The table covers 9 crystals of three elements. Their Fermi velocity, maximum atomic spin moment and density of states near the Fermi level were not measured but calculated, using PBEsol as implemented in the unnamed plane-wave code. Unlike the other columns, the mean atomic mass came directly from the formula of each crystal.

| crystal | structure | mean Fermi velocity (×10⁵ m/s) | max. spin moment of an atom (μB) | mean atomic mass (u) | DOS within 0.2 eV of the Fermi level (states/eV per atom) |
|---|---|---|---|---|---|
| EuAlGe | P-6m2 | 1.467 | 6.7 | 84 | 1.658 |
| CoCuAg2 | Heusler | 1.750 | 1.6 | 85 | 1.534 |
| CoAu2Rh | C2/m | 2.797 | 1.9 | 139 | 1.248 |
| CoNiCu | P3m1 | 3.064 | 1.6 | 60 | 1.046 |
| Cu2AgRu | I-4m2 | 1.728 | 0.6 | 84 | 1.036 |
| TaCrN2 | Cm | 3.230 | 1.6 | 65 | 0.603 |
| VAlCo2 | Heusler | 2.362 | 0.9 | 49 | 0.536 |
| MnRh2Sn | Heusler | 4.117 | 3.7 | 95 | 0.500 |
| LiMnPd2 | Heusler | 6.371 | 3.8 | 69 | 0.295 |

A higher density of states near the Fermi level tended to go with a lower Fermi velocity in this table. CoAu2Rh and Cu2AgRu did not fit this. The density of states near the Fermi level of CoAu2Rh was higher (1.248 states/eV per atom against 1.036 states/eV per atom), but its Fermi velocity, 2.797 ×10⁵ m/s, was higher than the 1.728 ×10⁵ m/s of Cu2AgRu. The highest density of states near the Fermi level in the table belonged to EuAlGe (1.658 states/eV per atom), the lowest to LiMnPd2 (0.295 states/eV per atom).